Calculated band gaps for crystals that contain lead

For 8 crystals that contain lead, I calculated the band gaps with HSEsol in the unnamed code, and the results are in the table below. These calculations start from structures that had already been relaxed with PBE. Only the mean atomic mass is not a result of the calculations, since it follows from the formula.

| crystal | structure | band gap (eV) | mean atomic mass (u) |
|---|---|---|---|
| Sc2CuPbO6 | P-6m2 | 0.000 | 45.7 |
| Ba2SnPbO6 | P4/mmm | 0.000 | 69.7 |
| SnPbTe2 | P4/mmm | 0.335 | 145.3 |
| ZnCdPbO4 | Pmma | 1.015 | 64.1 |
| SnPbO3 | cubic perovskite | 2.515 | 74.8 |
| PbZrO3 | cubic perovskite | 3.383 | 69.3 |
| SnPbCl4 | Pmn2_1 | 4.003 | 78.0 |
| SrMgNb2Pb2O9 | P-3m1 | 4.116 | 57.1 |

The band gap and the mean atomic mass don't seem to be related in any clear way here.